I ran PBEsol calculations in GPAW for 8 crystals of space group C2/m, and the table collects the resulting mean nearest-neighbour distance and band gap. The mean atomic mass is not a result of the calculations. I read it off the formula.

\begin{tabular}{lrrr}
\hline
crystal & mean nearest-neighbour distance (Å) & mean atomic mass (u) & band gap (eV) \\
\hline
Ti2W3Si4 & 2.56 & 84.4 & 0.0 \\
Na2ZnSnO4 & 2.16 & 36.8 & 1.7 \\
Pb2OF5 & 2.10 & 65.7 & 1.0 \\
WMo2N3 & 2.15 & 69.6 & 0.0 \\
Cd3SnTe2Se2 & 2.86 & 108.6 & 0.0 \\
Sc2Ge3Te3Se3 & 2.75 & 84.3 & 0.0 \\
RbCu3S2 & 2.43 & 56.7 & 0.4 \\
KCrO2 & 2.17 & 30.8 & 1.5 \\
\hline
\end{tabular}

As a rule of thumb, the band gap and the mean atomic mass pull in opposite directions here: where the band gap is larger, the mean atomic mass tends to be lower. The tendency does not hold for Na2ZnSnO4 compared with KCrO2. Although the band gap of Na2ZnSnO4 is larger (1.7 eV against 1.5 eV), its mean atomic mass, 36.8 u, is higher than the 30.8 u of KCrO2.